### A comparison of formation energy and density across crystals of space group I4_1/amd

Listed below are the formation energy and density of 15 crystals of space group I4_1/amd, each of them calculated at the SevenNet-l3i5 level with SevenNet 0.13.0.

| crystal | formation energy (eV/atom) | density (g/cm³) |
|---|---|---|
| ThO2 | −3.697 | 7.3 |
| ZrO2 | −3.334 | 4.6 |
| LuPO4 | −3.061 | 6.4 |
| TaBO4 | −2.678 | 7.8 |
| NbO2 | −2.403 | 5.5 |
| MgZnO2 | −2.004 | 5.1 |
| ZrPbO4 | −1.910 | 7.1 |
| GeO2 | −1.543 | 5.3 |
| SrCu2O2 | −1.388 | 5.4 |
| CeNO4 | −1.365 | 5.0 |
| Cu2PbO2 | −0.638 | 7.8 |
| IrO2 | −0.514 | 9.9 |
| BiNO4 | −0.324 | 6.2 |
| W2N | −0.062 | 17.2 |
| PdN2 | 1.820 | 5.6 |

For the crystals considered here, knowing the density says little about the formation energy, as no consistent relation between them can be seen.